We calculated the band gap, maximum instantaneous d-shell moment and maximum lasting d-shell moment of 15 crystals of three elements with PBEsol+DMFT. The calculations were run in w2dynamics 1.1.5 on the bands of Quantum ESPRESSO 7.5, and the results are collected in the table below. Before these calculations, the structures had been relaxed with another method, HSE06. The calculations assume a paramagnet at 600 K. The mean atomic mass listed here follows from the formula alone and is not an output of the calculations.

\begin{tabular}{lrrrrr}
\hline
crystal & structure & band gap (eV) & max. instantaneous moment of a d shell (μB) & mean atomic mass (u) & max. lasting moment of a d shell (μB) \\
\hline
MnCdTe2 & P-4m2 & 1.49 & 4.848 & 106 & 4.83 \\
Mn3CdTe4 & P-43m & 1.68 & 4.845 & 98 & 4.83 \\
MnZnF6 & Fm-3m & 2.80 & 3.119 & 29 & 2.97 \\
BaMnF6 & Fm-3m & 3.78 & 3.103 & 38 & 2.95 \\
MgMnF6 & Fm-3m & 3.22 & 3.076 & 24 & 2.93 \\
Mg4VO5 & I4/m & 3.21 & 2.993 & 23 & 2.92 \\
Co2As2O7 & C2/m & 3.30 & 2.936 & 35 & 2.92 \\
ZrNiO3 & R-3 & 4.50 & 1.917 & 40 & 1.88 \\
VAg3Te4 & P-43m & 0.00 & 1.827 & 111 & 0.20 \\
Ag2MoO4 & spinel & 2.07 & 1.568 & 54 & 0.06 \\
NbCuN2 & R-3m & 0.66 & 1.481 & 46 & 0.00 \\
AlGaRu & Fdd2 & 0.00 & 1.427 & 66 & 0.01 \\
NbInO4 & P2/c & 4.65 & 1.355 & 45 & 0.02 \\
RhSbSe & P2\_13 & 0.86 & 1.155 & 101 & 0.01 \\
AlCuO2 & P6\_3/mmc & 4.06 & 0.365 & 31 & 0.00 \\
\hline
\end{tabular}

The maximum instantaneous d-shell moment ranges from 0.365 μB for AlCuO2 to 4.848 μB for MnCdTe2. As a rule, crystals with a larger maximum instantaneous d-shell moment also have a larger maximum lasting d-shell moment, though the tendency is not strict.

One exception is NbCuN2. Its maximum instantaneous d-shell moment is larger than that of NbInO4 (1.481 μB against 1.355 μB), yet its maximum lasting d-shell moment is smaller (0.00 μB against 0.02 μB). Of the crystals listed, 5 contain manganese. Their mean maximum instantaneous d-shell moment is 3.798 μB, while that of the others is 1.702 μB.